The table lists the band gap, density and mean nearest-neighbour distance of 8 crystals of space group I4/mmm that contain iodine, calculated with PBEsol in GPAW. Unlike the other columns, the mean atomic mass follows directly from the formula. Band gaps calculated with PBEsol are usually smaller than measured ones. These calculations do not establish whether all of the crystals can be made. Some of them exist only on paper.

| crystal | mean atomic mass (u) | band gap (eV) | density (g/cm³) | mean nearest-neighbour distance (Å) |
|---|---|---|---|---|
| Sr2TiI2N2 | 72 | 0.264 | 5.25 | 2.522 |
| RbI3 | 117 | 0.000 | 4.74 | 3.354 |
| Ba2CuI2Cl4 | 82 | 0.000 | 4.10 | 2.643 |
| Rb2CdI2Cl2 | 87 | 2.341 | 4.10 | 2.944 |
| Ba2NiI2Cl4 | 81 | 0.389 | 3.93 | 2.576 |
| Cs2RbI3 | 122 | 3.837 | 3.78 | 3.720 |
| Ca3H2I4 | 70 | 2.311 | 3.09 | 2.620 |
| Li3ICl2 | 36 | 4.444 | 3.02 | 2.508 |

Where the density is higher, the band gap is usually smaller. Sr2TiI2N2 and Ba2CuI2Cl4 run against this tendency: Sr2TiI2N2 has the higher density (5.25 g/cm³ against 4.10 g/cm³), yet its band gap is larger (0.264 eV against 0.000 eV).